**Crystals of space group P-3m1 that contain platinum: density of states near the Fermi level, formation energy and density**

For 14 crystals of space group P-3m1 that contain platinum, the density of states near the Fermi level, formation energy and density were calculated at the r2SCAN level using VASP. The results are collected in the following table.

```
crystal   DOS within 0.2 eV of the Fermi level (states/eV per atom)  formation energy (eV/atom)  density (g/cm³)
Cu2Pt                                                          0.33                      -0.115            13.67
Co2PtSi6                                                       0.24                      -0.427             6.56
PdPtSe2                                                        0.43                      -0.214            10.22
PdPtTe2                                                        0.48                      -0.298            10.57
PtGe                                                           0.36                      -0.168            10.98
PdPtS2                                                         0.38                      -0.175             9.17
PtMo                                                           1.00                       0.089            15.46
PdPt                                                           1.87                       0.030            16.44
AgPtBi2                                                        0.34                      -0.144            12.18
Al3Pt2                                                         0.16                      -1.096             9.83
Pt3Mo2                                                         1.16                       0.086            16.55
Cu2Pt3                                                         1.30                       0.101            15.86
CoPt2Si6                                                       0.16                      -0.435             7.74
Ga3Pt2                                                         0.23                      -0.646            12.15
```

Consider PdPtS2 0.38 states/eV per atom, PdPtSe2 0.43 states/eV per atom, PdPtTe2 0.48 states/eV per atom. Only one element is exchanged, each time for the next one down the group, and the density of states near the Fermi level rises every time. A higher density of states near the Fermi level mostly goes with a higher formation energy in this table. Compare PdPtTe2 and Cu2Pt: the density of states near the Fermi level is 0.48 states/eV per atom for PdPtTe2 and 0.33 states/eV per atom for Cu2Pt, so PdPtTe2 has the higher density of states near the Fermi level. Its formation energy, however, is lower: -0.298 eV/atom against -0.115 eV/atom. A further exception is PdPtSe2. Its density of states near the Fermi level is higher than that of AgPtBi2 (0.43 states/eV per atom against 0.34 states/eV per atom), yet its formation energy is lower (-0.214 eV/atom against -0.144 eV/atom).